**Change in volume per atom and gap between filled and empty levels for a set of sodium-doped crystals**

Listed below are 15 sodium-doped crystals. For each, the change in volume per atom and gap between filled and empty levels were obtained by calculation with PBEsol in Quantum ESPRESSO.

| crystal | crystal structure | defect | change in volume (%) | gap between filled and empty levels (eV) |
|---|---|---|---|---|
| KCl | rock salt | Na-doped, cell of 32 atoms | −1.61 | 5.1 |
| K3TaO8 | I-42m | Na-doped, cell of 24 atoms | −3.15 | 3.1 |
| KH | rock salt | Na-doped, cell of 32 atoms | −2.10 | 3.0 |
| RbH | rock salt | Na-doped, cell of 54 atoms | −1.82 | 2.7 |
| CsRb3H4 | Pm-3m | Na-doped, cell of 32 atoms | −4.69 | 2.4 |
| LiIn2AgTe4 | I-4 | Na-doped, cell of 32 atoms | 2.01 | 0.7 |
| SrCd2As2 | P-3m1 | Na-doped, +1.2% biaxial strain in the (0001) plane, cell of 30 atoms | −0.07 | 0.0 |
| BaSr7Ti8O24 | Pm-3m | Na-doped, cell of 40 atoms | −0.31 | 0.0 |
| BaSr3F8 | R-3m | Na-doped, cell of 36 atoms | −0.06 | 0.0 |
| Ca3GeO | Pm-3m | Na-doped, cell of 40 atoms | −0.20 | 0.0 |
| Rb2MgF4 | I4/mmm | Na-doped, cell of 35 atoms | 3.49 | 0.0 |
| GaN | wurtzite | Na-doped, cell of 36 atoms | 1.95 | 0.0 |
| MgO | rock salt | Na-doped, cell of 32 atoms | 1.61 | 0.0 |
| Ca2Si | Pnma | Na-doped, cell of 24 atoms | −1.49 | 0.0 |
| CaLa2S4 | I-42d | Na-doped, cell of 28 atoms | −0.03 | 0.0 |

A larger change in volume per atom goes, as a rule, with a smaller gap between filled and empty levels. A counterexample is provided by Na-doped LiIn2AgTe4 and Na-doped SrCd2As2. The change in volume per atom is 2.01 % for Na-doped LiIn2AgTe4 and −0.07 % for Na-doped SrCd2As2, so that of Na-doped LiIn2AgTe4 is larger. The gap between filled and empty levels is 0.7 eV for Na-doped LiIn2AgTe4 and 0.0 eV for Na-doped SrCd2As2, so that of Na-doped LiIn2AgTe4 is larger. The largest change in volume per atom in the table belongs to Na-doped Rb2MgF4, with 3.49 %, and the smallest to Na-doped CsRb3H4, with −4.69 %.